We calculated the density, lattice parameter a and formation energy of 9 crystals of space group I4mm that contain ruthenium with SevenNet-0, using SevenNet. The table collects the results. The mean atomic mass is not a calculated result. It follows from the formula.

```json
[
  {"crystal": "HfRuPb2O6", "density (g/cm³)": 9.630, "a (Å)": 5.7675, "mean atomic mass (u)": 79.00, "formation energy (eV/atom)": -1.758},
  {"crystal": "Al6Co2Pt2RhRu", "density (g/cm³)": 9.103, "a (Å)": 4.2171, "mean atomic mass (u)": 72.82, "formation energy (eV/atom)": -0.883},
  {"crystal": "Nb3RuCN2", "density (g/cm³)": 8.239, "a (Å)": 4.3963, "mean atomic mass (u)": 59.97, "formation energy (eV/atom)": -0.427},
  {"crystal": "Sr3HfRuO7", "density (g/cm³)": 6.311, "a (Å)": 4.0743, "mean atomic mass (u)": 54.53, "formation energy (eV/atom)": -2.625},
  {"crystal": "Sr3TiRuO7", "density (g/cm³)": 5.417, "a (Å)": 3.9423, "mean atomic mass (u)": 43.65, "formation energy (eV/atom)": -2.556},
  {"crystal": "NiPdRuSi6", "density (g/cm³)": 5.376, "a (Å)": 3.9175, "mean atomic mass (u)": 48.30, "formation energy (eV/atom)": -0.390},
  {"crystal": "Sr3ZrRuO7", "density (g/cm³)": 5.361, "a (Å)": 4.1154, "mean atomic mass (u)": 47.26, "formation energy (eV/atom)": -2.549},
  {"crystal": "CoNiRuSi6", "density (g/cm³)": 5.163, "a (Å)": 3.8400, "mean atomic mass (u)": 43.02, "formation energy (eV/atom)": -0.433},
  {"crystal": "Co2Ni2RuSi10", "density (g/cm³)": 5.052, "a (Å)": 3.8112, "mean atomic mass (u)": 41.14, "formation energy (eV/atom)": -0.435}
]
```

Crystals with a higher mean atomic mass mostly have a larger lattice parameter a too. Compare Al6Co2Pt2RhRu and Nb3RuCN2. The mean atomic mass of Al6Co2Pt2RhRu is higher, 72.82 u against 59.97 u, but its lattice parameter a is smaller: 4.2171 Å against 4.3963 Å. The lattice parameter a ranges from 3.8112 Å for Co2Ni2RuSi10 up to 5.7675 Å for HfRuPb2O6. Sr3TiRuO7 3.9423 Å, Sr3ZrRuO7 4.1154 Å, Sr3HfRuO7 4.0743 Å. Going down the group, the lattice parameter a does not move in one direction throughout. Mean lattice parameter a: 3.8562 Å for the 3 crystals that contain silicon, 4.4188 Å for all others.

Whether all of these crystals can be made is not something these calculations show. Some are known only on paper.